Birefringence and minimum direct gap for crystals that contain oxygen

This table gives the birefringence and minimum direct gap of 19 crystals that contain oxygen. The values come from PBEsol calculations run in Quantum ESPRESSO 7.5. Atomic positions and cells were relaxed beforehand with PBE. The mean atomic mass follows directly from the formula of each crystal.

```
crystal         structure  mean atomic mass (u)  birefringence, extraordinary less ordinary index  minimum direct gap (eV)
SiO2               P3_121                 20.03                                             0.010                    5.900
Al2O3                 R-3                 20.39                                            -0.043                    5.584
SiO2                Fd-3m                 20.03                                             0.000                    5.456
ZrSiO4              F-43m                 30.55                                             0.000                    5.009
HfO2             P4_2/nmc                 70.16                                            -0.115                    4.754
MgO             rock salt                 20.15                                             0.000                    4.385
LaYO3                P3m1                 55.16                                            -0.046                    4.362
SiGeO4              F-43m                 27.45                                             0.000                    4.089
HfTiO4              F-43m                 48.39                                             0.000                    4.019
La2O3               P-3m1                 65.16                                            -0.026                    3.882
TiO2               P6_222                 26.62                                             0.036                    3.396
K2CO3            P6_3/mmc                 23.03                                            -0.141                    3.240
BaTiO3                R3m                 46.64                                            -0.146                    3.029
TaAlO4              I-4m2                 45.32                                             0.005                    2.502
PbZrO3   cubic perovskite                 69.28                                             0.000                    2.360
CdHClO             P6_3mc                 41.22                                            -0.129                    2.312
RbKHgO2              I4mm                 71.43                                             0.230                    2.022
BaTiO3   cubic perovskite                 46.64                                             0.000                    1.868
SnO2                Fd-3m                 50.24                                             0.000                    1.330
```

No clear link between the birefringence and the mean atomic mass appears in these data. The highest birefringence in the table belongs to RbKHgO2, at 0.230. The lowest belongs to BaTiO3 (R3m), at -0.146.